We calculate change in volume per atom and density of states near the Fermi level for 10 zirconium-doped crystals that contain molybdenum with PBEsol, using the unnamed code, and list them below.

\begin{tabular}{lrrrr}
\hline
crystal & crystal structure & defect & change in volume (\%) & DOS within 0.4 eV of the Fermi level (states/eV per atom) \\
\hline
HfMoCN & P3m1 & Zr-doped, cell of 36 atoms & 0.2 & 0.4 \\
Ta5W4Mo & P4/mmm & Zr-doped, cell of 40 atoms & 0.4 & 0.8 \\
MoN & P6\_3/mmc & Zr-doped, cell of 72 atoms & 0.5 & 0.4 \\
NbWMo & P3m1 & Zr-doped, cell of 27 atoms & 0.6 & 0.5 \\
TaWMo & I4mm & Zr-doped, cell of 27 atoms & 0.6 & 0.5 \\
WMo & Pmm2 & Zr-doped, cell of 32 atoms & 0.7 & 0.5 \\
WMo2 & CdI2 type & Zr-doped, cell of 27 atoms & 1.0 & 0.5 \\
WMo3N4 & Cm & Zr-doped, cell of 32 atoms & 1.1 & 0.4 \\
MoP & WC type & Zr-doped, cell of 36 atoms & 1.3 & 0.4 \\
Ti2WMoSi4 & Pmm2 & Zr-doped, cell of 32 atoms & 1.5 & 0.5 \\
\hline
\end{tabular}

In this set, changes in volume per atom do not follow densities of states near the Fermi level in any clear way. The change in volume per atom ranges from 0.2 % for Zr-doped HfMoCN to 1.5 % for Zr-doped Ti2WMoSi4.